Computed density, lattice parameter a and band gap, crystals of space group Imma

CP2K was used with PBE+D3(BJ) to calculate the density, lattice parameter a and band gap of the 8 crystals of space group Imma tabulated below. Mean atomic masses are included for reference and are derived from the formulae, not from the calculations.

| crystal | density (g/cm³) | mean atomic mass (u) | a (Å) | band gap (eV) |
|---|---|---|---|---|
| LuGaSn | 8.88 | 121.1 | 5.20 | 0.00 |
| SnSeS | 5.04 | 76.6 | 7.46 | 0.30 |
| BaSrCl2F2 | 4.24 | 55.6 | 6.04 | 5.65 |
| MgZnCu | 5.75 | 51.1 | 4.99 | 0.00 |
| SrSnO3 | 6.11 | 50.9 | 5.79 | 1.48 |
| MgSnO2 | 4.30 | 43.8 | 5.57 | 1.69 |
| CaMg | 1.70 | 32.2 | 7.06 | 0.00 |
| LiAlH2CO5 | 2.31 | 12.8 | 5.58 | 5.07 |

At 8.88 g/cm³, the density of LuGaSn is the highest in the table, whereas that of CaMg, at 1.70 g/cm³, is the lowest. There is a broad tendency for a higher density to go with a higher mean atomic mass. SrSnO3 and SnSeS go against this tendency. The density of SrSnO3 is higher (6.11 g/cm³ compared with 5.04 g/cm³), but its mean atomic mass, at 50.9 u, is lower than the 76.6 u of SnSeS. The volume per atom of SnSeS is 25.23 Å³, compared with 13.82 Å³ for SrSnO3. That difference outweighs the heavier atoms of SnSeS, which is why SnSeS ends up the less dense of the two.